Crystals that contain vanadium: volume per atom and bulk modulus

All values in the following table come from PET-OMat-S calculations in UPET and give the volume per atom and bulk modulus of 17 crystals that contain vanadium.

| crystal | volume per atom (Å³) | bulk modulus (GPa) |
|---|---|---|
| Zr2V2SiGe (P4mm) | 16.719 | 147.16 |
| V4HCl (P-1) | 12.322 | 111.96 |
| TiVNiGe (Pmn2_1) | 13.931 | 146.02 |
| TiTaV2Si8 (C222) | 13.666 | 166.78 |
| VFeRu2 (Heusler) | 13.440 | 207.06 |
| Zr2VN3 (P-3m1) | 11.071 | 236.29 |
| MgVP2 (P6_3/mmc) | 16.108 | 97.04 |
| HfTiVN3 (I4mm) | 10.235 | 248.46 |
| Sr2VSbO6 (Amm2) | 16.184 | 70.47 |
| TaVNi6 (Pmm2) | 11.739 | 214.80 |
| V2NiRuSi2 (R3m) | 14.613 | 161.54 |
| Li4VInO6 (Cm) | 12.083 | 53.06 |
| Ti3Ta2VN6 (Amm2) | 9.825 | 290.18 |
| VWSi (P-62m) | 14.236 | 216.09 |
| CaV2As2 (P-3m1) | 19.727 | 77.25 |
| YScV2O8 (I-4) | 11.503 | 146.58 |
| TaNbV2C4 (C2/m) | 10.219 | 281.25 |

- Of all the crystals in the table, CaV2As2 has the largest volume per atom at 19.727 Å³, while Ti3Ta2VN6 has the smallest at 9.825 Å³.
- The volume per atom and the bulk modulus broadly move in opposite directions here, with a larger volume per atom typically paired with a lower bulk modulus.
- The tendency does not hold for Zr2V2SiGe and Li4VInO6. Although the volume per atom of Zr2V2SiGe is larger (16.719 Å³ against 12.083 Å³), its bulk modulus is higher than that of Li4VInO6 (147.16 GPa against 53.06 GPa).
- The 3 crystals that contain nitrogen have a mean volume per atom of 10.377 Å³, while the others average 14.035 Å³.

The calculations cannot confirm that all of these crystals can be produced, and some of them have so far existed only on paper.